The volume per atom, maximum zone-centre phonon frequency without LO shift and minimum optical phonon frequency of crystals that contain nitrogen

The table below lists the volume per atom, maximum zone-centre phonon frequency without LO shift and minimum optical phonon frequency of 8 crystals that contain nitrogen, all calculated with LDA in VASP.

| crystal | structure | volume per atom (Å³) | max. phonon at Γ, no LO shift (cm⁻¹) | min. optical phonon at Γ (cm⁻¹) |
|---|---|---|---|---|
| B2PN | P-4m2 | 8.459 | 916.9 | 407 |
| Ta2VN3 | R32 | 9.816 | 654.6 | 233 |
| GaN | wurtzite | 11.091 | 697.7 | 140 |
| YScAlN3 | Imm2 | 11.201 | 617.2 | -224 |
| HfCrW2N2 | P4mm | 11.454 | 653.7 | 106 |
| NbAuN2 | R-3m | 12.830 | 758.8 | 70 |
| YInN2 | P4/mmm | 13.254 | 476.3 | 117 |
| Ba2NCl | R-3m | 25.831 | 371.8 | 68 |

No crystal here exceeds Ba2NCl in volume per atom, which reaches 25.831 Å³, and none falls below B2PN, at 8.459 Å³. There is a general tendency in the table for a higher maximum zone-centre phonon frequency without LO shift to go along with a smaller volume per atom. Compare NbAuN2 and Ta2VN3: the maximum zone-centre phonon frequency without LO shift is higher for NbAuN2 (758.8 cm⁻¹, against 654.6 cm⁻¹), while the volume per atom is larger (12.830 Å³, against 9.816 Å³).

The table gives the phonon frequencies of the structure. Where a frequency appears with a minus sign, it is in fact imaginary, and the structure in this form is unstable.